Using Quantum ESPRESSO 7.5 at the LDA level, I obtained the maximum atomic spin moment and degree of spin polarisation near the Fermi level of 17 crystals that contain platinum, as listed below. I did not relax the structures again, as this had been done beforehand with PBEsol. The mean atomic mass is not a result of my calculations. It follows directly from the formula.

| crystal | structure | max. spin moment of an atom (μB) | mean atomic mass (u) | degree of spin polarisation (%) |
|---|---|---|---|---|
| FePtB2 | I-4m2 | 0.7 | 68.14 | 70.15 |
| VPt3 | Cu3Au type | 1.3 | 159.05 | 72.77 |
| Co2NiPt | Cmmm | 1.7 | 92.91 | 66.95 |
| CoPt | Pmma | 1.9 | 127.01 | 57.45 |
| CoPt | WC type | 1.9 | 127.01 | 62.55 |
| Fe6NiPt | P4/mmm | 2.7 | 73.61 | 55.79 |
| Mn2Co3Pt3 | Pmm2 | 2.7 | 108.99 | 20.26 |
| Fe3CoNiPt | P4mm | 2.8 | 80.04 | 72.27 |
| Mn3Ni2Pt3 | P4mm | 2.8 | 108.43 | 2.46 |
| Fe2PdPt | Cmmm | 2.9 | 103.30 | 43.96 |
| Fe2PdPt | I4/mmm | 2.9 | 103.30 | 43.81 |
| Fe3NiPt2 | P4/mmm | 2.9 | 102.73 | 68.17 |
| FeCoPdPt | Pmmm | 3.0 | 104.07 | 51.20 |
| Mn2Ni4PdPt | Pmmm | 3.1 | 80.77 | 14.06 |
| FePt3 | Cu3Au type | 3.2 | 160.27 | 38.47 |
| FePdPt2 | P4/mmm | 3.2 | 138.11 | 41.03 |
| MnFePt6 | P4/mmm | 3.6 | 160.16 | 7.92 |

The degree of spin polarisation near the Fermi level is highest for VPt3, with 72.77 %, and lowest for Mn3Ni2Pt3, with 2.46 %. Crystals with a larger maximum atomic spin moment mostly have a lower degree of spin polarisation near the Fermi level.

Not every pair follows this. For FeCoPdPt the maximum atomic spin moment is 3.0 μB and for Mn2Co3Pt3 it is 2.7 μB, so FeCoPdPt has the larger maximum atomic spin moment, yet the degree of spin polarisation near the Fermi level of FeCoPdPt, 51.20 %, is higher than that of Mn2Co3Pt3, 20.26 %. Likewise, FePdPt2 has a larger maximum atomic spin moment than Mn3Ni2Pt3 (3.2 μB against 2.8 μB), but I find its degree of spin polarisation near the Fermi level to be higher: 41.03 % against 2.46 %. Split into two groups, the table gives a mean degree of spin polarisation near the Fermi level of 11.18 % for the 4 crystals that contain manganese and 57.27 % for all others.